Calculations with LAK in VASP 6.6.1 gave the density, mean nearest-neighbour distance and minimum direct gap listed here. The table holds 14 crystals that contain selenium. A note on the mass column. No calculation is needed for it. It comes from the chemical formula alone.

| crystal | structure | density (g/cm³) | mean nearest-neighbour distance (Å) | minimum direct gap (eV) | mean atomic mass (u) |
|---|---|---|---|---|---|
| Al2SeS | Pmn2_1 | 2.7 | 2.3422 | 2.287 | 41.2 |
| MgCdSeS | Pmm2 | 3.9 | 2.5297 | 2.359 | 61.9 |
| Mg2TeSe | R3m | 3.5 | 2.6473 | 2.558 | 63.8 |
| MgZn3Se4 | Pmm2 | 4.5 | 2.5026 | 2.437 | 67.0 |
| Mg3Te2Se | Imm2 | 3.6 | 2.6705 | 2.997 | 67.8 |
| MgScSe2I | I-4m2 | 3.9 | 2.6901 | 2.414 | 70.8 |
| ZnCdSeS | Pmm2 | 4.8 | 2.4731 | 1.696 | 72.2 |
| In2CuPSe2 | I-4m2 | 5.1 | 2.5331 | 0.251 | 80.4 |
| BaTiSe3 | P3m1 | 5.0 | 2.7586 | 0.838 | 84.4 |
| CdSe | wurtzite | 5.2 | 2.7049 | 1.263 | 95.7 |
| Bi2SeO2 | I4/mmm | 9.0 | 2.5453 | 1.738 | 105.8 |
| Ba4TeSe3 | Pm-3m | 4.8 | 3.4174 | 2.382 | 114.2 |
| HgPbSe2 | R-3m | 8.3 | 3.0221 | 1.039 | 141.4 |
| Pb2TeSe | P3m1 | 6.0 | 3.0150 | 1.702 | 155.2 |

The minimum direct gap and the density tend to move in opposite directions in this table. A crystal with a larger minimum direct gap will most often have a lower density. A few may break the pattern. The trend does not hold for every pair. Compare Bi2SeO2 with BaTiSe3. The minimum direct gap of Bi2SeO2 is 1.738 eV, that of BaTiSe3 is 0.838 eV. But the density of Bi2SeO2 is higher, at 9.0 g/cm³ against 5.0 g/cm³. In this set, Mg3Te2Se has the largest minimum direct gap: 2.997 eV. In2CuPSe2 lies at the other end, with 0.251 eV. Compare two groups. Group one: the 5 crystals that contain magnesium, with a mean minimum direct gap of 2.553 eV. Group two: the rest, with 1.466 eV.